**Data set: maximum atomic spin moment, formation energy, volume per atom and band gap on the k-point mesh of crystals that contain vanadium**

We calculate the maximum atomic spin moment, formation energy, volume per atom and band gap on the k-point mesh of 8 crystals that contain vanadium with PBE+U, running VASP, and collect the results in this table. Zero stands for any gap under 0.1 eV.

```
crystal     structure  max. spin moment of an atom (μB)  formation energy (eV/atom)  volume per atom (Å³)  gap on the k-point mesh (eV)
Ba5ZrV4O15         P1                               1.0                      -3.060                  13.4                          1.14
Ba6VMn3O14       Amm2                               3.7                      -2.663                  14.3                          0.00
V2Mn2O3F9          P1                               4.0                      -2.680                  13.6                          0.89
La3VPbO8         Cmcm                               0.0                      -3.232                  16.4                          2.78
VTl5HgO6        P-31c                               0.0                      -0.985                  18.0                          0.00
RbTiV2O7         P2/c                               0.6                      -2.640                  13.6                          0.00
Ti2V4O9         P-3c1                               2.5                      -2.842                  10.8                          1.02
VTlCdF7          Cmcm                               1.0                      -2.681                  15.5                          2.02
```

The table's highest formation energy belongs to VTl5HgO6 (-0.985 eV/atom), its lowest to La3VPbO8 (-3.232 eV/atom). Crystals with a larger band gap on the k-point mesh mostly have a lower formation energy. VTlCdF7 and Ba5ZrV4O15 run against this tendency: VTlCdF7 has the larger band gap on the k-point mesh (2.02 eV against 1.14 eV), yet its formation energy is higher (-2.681 eV/atom against -3.060 eV/atom).